Values of maximum atomic spin moment, lattice parameter a and formation energy in crystals of space group P4_322 that contain oxygen

This entry gives the calculated maximum atomic spin moment, lattice parameter a and formation energy for 12 crystals of space group P4_322 that contain oxygen, obtained with PBE+U in VASP. The formula gives the mean atomic mass directly. It is not an outcome of the calculations.

| crystal | mean atomic mass (u) | max. spin moment of an atom (μB) | a (Å) | formation energy (eV/atom) |
|---|---|---|---|---|
| VCuBiO4 | 55.4 | 1.03 | 6.660 | -1.67 |
| HfZnCoO4 | 52.4 | 2.70 | 6.206 | -2.57 |
| VCd2O4 | 48.5 | 1.02 | 6.491 | -1.85 |
| NaTaFeO4 | 46.3 | 3.73 | 6.484 | -2.58 |
| ZnCoSbO4 | 44.3 | 2.66 | 6.301 | -1.56 |
| LiTaVO4 | 43.3 | 2.65 | 6.155 | -2.80 |
| ZnCrCdO4 | 42.0 | 2.20 | 6.281 | -1.71 |
| ZrMnZnO4 | 39.4 | 4.58 | 6.330 | -2.71 |
| ZrMn2O4 | 37.9 | 4.58 | 6.406 | -2.80 |
| NaVSbO4 | 37.1 | 1.89 | 6.421 | -1.96 |
| NaNbNiO4 | 34.1 | 1.82 | 6.343 | -2.26 |
| NaVCuO4 | 28.8 | 0.56 | 6.288 | -1.79 |

In these crystals, the lattice parameter a does not follow the mean atomic mass in any clear way. Of all entries, VCuBiO4 has the largest lattice parameter a (6.660 Å) and LiTaVO4 the smallest lattice parameter a (6.155 Å).